In this experiment 10 crystals of space group Imm2 were calculated with PET-OMat-S in UPET 0.3.1, and their volume per atom and estimated Vickers hardness are set out below. These results do not indicate which of the crystals can be prepared. Some of them have so far existed only on paper.

\begin{tabular}{lrr}
\hline
crystal & volume per atom (Å³) & estimated Vickers hardness (GPa) \\
\hline
In3Sb2P & 32.85 & 3.3 \\
AlIn2SbAs2 & 29.68 & 4.0 \\
In3As2P & 28.55 & 4.2 \\
Si2Ge3Sn & 24.49 & 6.2 \\
Si4GeSn & 23.20 & 6.8 \\
Si3Ge7 & 22.68 & 7.3 \\
GaInBP3 & 19.01 & 7.4 \\
Ga5P4N & 18.77 & 8.3 \\
Al3PN2 & 13.33 & 12.5 \\
B7As2P3N2 & 10.59 & 18.2 \\
\hline
\end{tabular}

- Sorted by estimated Vickers hardness, the crystals fall in exactly the reverse order to that by volume per atom.
- The volume per atom ranges from 10.59 Å³ for B7As2P3N2 to 32.85 Å³ for In3Sb2P.
- Dividing the table by whether the crystals contain nitrogen gives a mean volume per atom of 14.23 Å³ for the 3 that do and 25.78 Å³ for those that do not.